The table below lists volume per atom and density for 12 elemental crystals, all calculated with PBE in the unnamed plane-wave code.

| crystal | volume per atom (Å³) | density (g/cm³) |
|---|---|---|
| K (P4/mmm) | 84.53 | 0.8 |
| Ba (fcc) | 63.56 | 3.6 |
| Sr (P2_1/m) | 55.62 | 2.6 |
| In (I4_1/amd) | 28.77 | 6.6 |
| Mg (Fm-3m) | 28.18 | 1.4 |
| Zr (P4/mmm) | 26.04 | 5.8 |
| Hf (Pmmn) | 22.58 | 13.1 |
| Au (bcc) | 18.00 | 18.2 |
| Pt (Fd-3m) | 16.72 | 19.4 |
| Ir (P6_2) | 16.36 | 19.5 |
| Ir (I4_1/amd) | 16.21 | 19.7 |
| P (Pm-3n) | 14.71 | 3.5 |

Ir (I4_1/amd) shows the highest density in the table (19.7 g/cm³), while K shows the lowest (0.8 g/cm³). The volume per atom and the density mostly move in opposite directions in this table.

Against the trend, Hf combines a larger volume per atom than P (22.58 Å³ versus 14.71 Å³) with a higher density (13.1 g/cm³ versus 3.5 g/cm³). The higher density of Hf compared with P, despite its larger volume per atom, comes from the mean atomic mass, which is 178.5 u for Hf and 31.0 u for P. Since density is this mass divided by the volume per atom, the mass difference decides the result.